This entry gives the calculated band gap and maximum atomic spin moment for 7 crystals that contain manganese, obtained with PBEsol+U in SIESTA 5.4.2. A separate method, PBEsol, supplies the relaxed crystal structures used here.

| crystal | structure | band gap (eV) | max. spin moment of an atom (μB) |
|---|---|---|---|
| TaMn2AlO6 | Fm-3m | 1.3 | 4.8 |
| K2MnF4 | I4/mmm | 3.6 | 4.6 |
| Li2MnF5 | C2/c | 1.9 | 3.7 |
| MnNiO3 | R-3 | 1.8 | 2.9 |
| CaMnO3 | R-3 | 2.4 | 2.8 |
| MgMnO3 | R-3 | 2.6 | 2.8 |
| Ba2MnHgO4 | P4/mmm | 0.6 | 2.8 |

In these crystals, the maximum atomic spin moment does not follow the band gap in any clear way.